The table below gives the calculated minimum direct gaps of 10 crystals that contain nitrogen, obtained with LDA in Quantum ESPRESSO 7.5. The geometries used here come from an earlier relaxation with rVV10. The mean atomic mass follows from the formula alone and needs no calculation.

| crystal | structure | mean atomic mass (u) | minimum direct gap (eV) |
|---|---|---|---|
| H13C16NO2 | P-1 | 8 | 0.8 |
| Ga2B2AsN3 | Pmm2 | 35 | 1.1 |
| GaB3As2N2 | Pmm2 | 35 | 1.1 |
| GaB3P2N2 | Pmm2 | 24 | 1.4 |
| Sn4NClF4 | Cm | 60 | 1.7 |
| Pb4NClF4 | Cm | 95 | 1.9 |
| AlB3N4 | Amm2 | 14 | 2.6 |
| AlBN2 | C2/m | 16 | 2.9 |
| TeH4CN2 | P2_1/c | 21 | 2.9 |
| AlB5N6 | P-62m | 14 | 3.7 |

The minimum direct gap ranges from 0.8 eV for H13C16NO2 to 3.7 eV for AlB5N6. The values give no clear sign that mean atomic mass and minimum direct gap are connected in this set. Splitting the table, the 3 crystals that contain aluminium give a mean minimum direct gap of 3.1 eV, the remainder 1.6 eV.